Using VASP with PBE, the work function and surface energy of 10 films with (100) faces were calculated, and they are listed in the following table.

| crystal | crystal structure | film | work function (eV) | surface energy (J/m²) |
|---|---|---|---|---|
| TaTe4(100) | P4/mcc | 19.8 Å | 4.7 | 0.10 |
| Ga3SbS4(100) | I4/mmm | 11.0 Å | 4.2 | 0.14 |
| Sr4As2O(100) | I4/mmm | 12.2 Å | 2.8 | 0.72 |
| AlCu(100) | C2/m | 12.9 Å | 4.4 | 0.81 |
| Ag(100) | C2/m | 7.3 Å | 4.2 | 0.89 |
| LaSi(100) | Cmcm | 9.2 Å | 3.3 | 1.23 |
| Co3PdGe4(100) | C2/m | 11.6 Å | 4.6 | 1.71 |
| Si2PbC3(100) | Imm2 | 8.2 Å | 4.9 | 2.00 |
| TaVP2(100) | Imm2 | 8.1 Å | 4.7 | 2.70 |
| W2Mo3(100) | C2/m | 12.9 Å | 4.1 | 3.01 |

The largest work function belongs to Si2PbC3(100), at 4.9 eV, while Sr4As2O(100) has the smallest, at 2.8 eV. The surface energy does not follow the work function in any clear way for these crystals.